Results for point defects in crystals that contain silicon: outward shift of the neighbours, maximum shift of a host atom and defect formation energy

We have now completed SevenNet-l3i5 calculations in SevenNet 0.13.0 for 10 point defects in crystals that contain silicon, and the table below gives the resulting outward shift of the neighbours, maximum shift of a host atom and defect formation energy for each of them.

```
crystal     crystal structure                                                                               defect  mean outward shift of neighbours (Å)  max. shift of a host atom (Å)  defect formation energy (eV)
SiGe              zinc blende                                                  Si-on-Ge antisite, cell of 32 atoms                                 -0.04                           0.04                          -0.1
TaW3Si7Ge                  Cm                                            W vacancy (site 2 of 3), cell of 35 atoms                                 -0.02                           0.05                           3.0
Co3NiSi8                Pm-3m                                                         Si vacancy, cell of 23 atoms                                  0.02                           0.06                           1.6
NiSi2                fluorite                                                         Ni vacancy, cell of 23 atoms                                 -0.07                           0.07                           1.4
SiGe5N8                    Pm                                    Si-on-Ge antisite (site 2 of 5), cell of 28 atoms                                 -0.08                           0.09                          -2.3
ZnSiN2                    R3m                                                  Zn-on-Si antisite, cell of 28 atoms                                  0.25                           0.25                           2.2
CaSi2                    R-3m               Si vacancy, −1.2% biaxial strain in the (0001) plane, cell of 47 atoms                                 -0.28                           0.29                           2.1
Si4Ge3C                   R3m                                           Ge vacancy (site 2 of 3), cell of 31 atoms                                 -0.29                           0.32                           1.6
Si3GeSn2N8                 Pm                                    Si-on-Sn antisite (site 2 of 2), cell of 28 atoms                                 -0.25                           0.33                          -3.6
SiGe7                     R3m  Ge vacancy (site 2 of 3), +1.6% biaxial strain in the (111) plane, cell of 31 atoms                                 -0.37                           0.42                           1.9
```

Of all the entries, the Zn-on-Si antisite in ZnSiN2 shows the largest outward shift of the neighbours, namely 0.25 Å, and the Ge vacancy in SiGe7 the smallest, namely -0.37 Å. The table suggests that a larger maximum shift of a host atom goes, more often than not, with a smaller outward shift of the neighbours. The comparison between the Zn-on-Si antisite in ZnSiN2 and the Si-on-Ge antisite in SiGe runs the other way. Although the maximum shift of a host atom of the Zn-on-Si antisite in ZnSiN2 is larger, at 0.25 Å against 0.04 Å, its outward shift of the neighbours is larger, at 0.25 Å against -0.04 Å.

All defects considered here are neutral, with energies given for atoms exchanged with the pure elements.